## Computed density of states near the Fermi level, work function and maximum atomic spin moment for films with (110) faces

For each of 8 films with (110) faces, the table shows the density of states near the Fermi level, work function and maximum atomic spin moment. These are calculated values (LDA, VASP). Before the calculations, each structure was relaxed with PBEsol.

| crystal | crystal structure | film | DOS within 0.2 eV of the Fermi level (states/eV per atom) | work function (eV) | max. spin moment of an atom (μB) |
|---|---|---|---|---|---|
| CoNi(110) | P4/mmm | 5.1 Å | 1.7 | 5.168 | 1.813 |
| FeNi2Pt(110) | Pmmm | 8.4 Å | 1.2 | 5.509 | 2.896 |
| AlFe(110) | CsCl type | 10.3 Å | 1.1 | 4.803 | 1.646 |
| LiTiFePt(110) | F-43m | 6.2 Å | 1.1 | 4.146 | 2.142 |
| Fe3Si(110) | Fm-3m | 5.9 Å | 1.0 | 5.119 | 2.461 |
| Fe2NiPt(110) | Pmmm | 6.3 Å | 1.0 | 5.403 | 2.755 |
| MnCdCoSi(110) | P4mm | 5.8 Å | 0.9 | 4.743 | 2.976 |
| MnRh2Sn(110) | Heusler | 8.8 Å | 0.6 | 4.873 | 3.771 |

Of all entries, MnRh2Sn(110) has the largest maximum atomic spin moment (3.771 μB) and AlFe(110) the smallest maximum atomic spin moment (1.646 μB). As a rule, a higher density of states near the Fermi level comes with a smaller maximum atomic spin moment here, with some exceptions. Compare FeNi2Pt(110) and Fe3Si(110). The density of states near the Fermi level is 1.2 states/eV per atom for FeNi2Pt(110) and 1.0 states/eV per atom for Fe3Si(110), so FeNi2Pt(110) has the higher density of states near the Fermi level. Still, its maximum atomic spin moment of 2.896 μB is larger than the 2.461 μB of Fe3Si(110).